This page gives calculated band gaps for 12 crystals of space group P4/mmm. The calculations were done in VASP 6.6.1 at the HSEsol level. These calculations start from structures that had already been relaxed with PBEsol. The mean atomic mass is simply derived from the formula, so it does not depend on the calculations. Calculations like these don't tell us whether all of these crystals can actually be made, and some of them exist only on paper.

```
crystal    mean atomic mass (u)  band gap (eV)
Sr2ZrSnO6                 48.12            5.4
NaLiH2                     7.99            4.6
CaZrAl2O6                 28.13            3.1
SrZrAl2O6                 32.88            3.0
BaZrAl2O6                 37.85            3.0
BaTi2SnO6                 44.78            2.4
Na2NbSbO6                 35.66            2.4
Ba2YBiO6                  66.85            1.8
In4BrCl3                  80.69            1.3
Pb4Se3S                  137.22            0.6
SrZrFe2O6                 38.65            0.0
HfRuSe4                   99.24            0.0
```

On the whole, the band gap and the mean atomic mass move in opposite directions: a larger band gap tends to come with a lower mean atomic mass. The trend breaks for Sr2ZrSnO6 and Na2NbSbO6. Sr2ZrSnO6 has a band gap of 5.4 eV and Na2NbSbO6 one of 2.4 eV, yet the mean atomic mass is 48.12 u for Sr2ZrSnO6 and 35.66 u for Na2NbSbO6, so higher for Sr2ZrSnO6. The same happens with Ba2YBiO6 and SrZrFe2O6. Of the two, Ba2YBiO6 has the larger band gap (1.8 eV vs. 0.0 eV), while its mean atomic mass (66.85 u) is higher than that of SrZrFe2O6 (38.65 u).